### Calculated density of states near the Fermi level and work function for single layers that contain tellurium

The table lists 6 single layers that contain tellurium with their density of states near the Fermi level and work function. All values were calculated with optB86b-vdW in VASP. The crystal structures had been relaxed beforehand with PBE+D3(BJ).

| crystal | DOS within 0.2 eV of the Fermi level (states/eV per atom) | work function (eV) |
|---|---|---|
| HfTaTe2S2 | 0.52 | 4.771 |
| VTe2 | 0.70 | 4.701 |
| W4Te7Se | 0.20 | 4.489 |
| WTe2 | 0.17 | 4.538 |
| WMoTe4 | 0.20 | 4.601 |
| ZrTeSe | 0.27 | 5.030 |

The work function spans a range from 4.489 eV for W4Te7Se to 5.030 eV for ZrTeSe. On the whole, the work function is larger where the density of states near the Fermi level is higher. This is a tendency, not a law. Not every pair follows this. VTe2 has a density of states near the Fermi level of 0.70 states/eV per atom, and ZrTeSe one of 0.27 states/eV per atom. The work function of VTe2 is smaller, however, at 4.701 eV compared with 5.030 eV. On average, the work function is 4.543 eV for the 3 crystals that contain tungsten, and 4.834 eV for the rest.